Table of bulk modulus and formation energy for a set of crystals that contain ruthenium

Listed below are the bulk modulus and formation energy of 14 crystals that contain ruthenium. All values are calculated, with PET-OMat-S as the method and UPET as the program.

| crystal | bulk modulus (GPa) | formation energy (eV/atom) |
|---|---|---|
| TiRuS4 (Cmmm) | 94.1 | −0.657 |
| TiRuSi4 (R-3m) | 131.5 | −0.312 |
| Al2NiAgRu (I4mm) | 141.8 | −0.423 |
| Hf3Ru3BiP2 (P-6) | 160.6 | −0.680 |
| FeCo3Ni3Ru (Pmm2) | 174.9 | 0.054 |
| Ga2PtRu (P4/mmm) | 182.3 | −0.452 |
| Ni3Ru (Pmmn) | 187.8 | 0.110 |
| NiCuRu (I4mm) | 196.8 | 0.173 |
| Ni3PdRu4Si4 (Pm) | 211.4 | −0.444 |
| AlRhRuMo (P4mm) | 226.4 | −0.471 |
| ZrRuC (P-62m) | 229.3 | −0.311 |
| NiCu2Ir2Ru3 (C222) | 241.2 | 0.151 |
| FeRu3 (P6_3/mmc) | 263.0 | 0.057 |
| Ta4Cr3RuN4 (I4mm) | 291.6 | −0.727 |

For these crystals, formation energy and bulk modulus appear to vary independently of each other. The values of formation energy are bounded by those of NiCuRu and Ta4Cr3RuN4, at 0.173 eV/atom and −0.727 eV/atom respectively.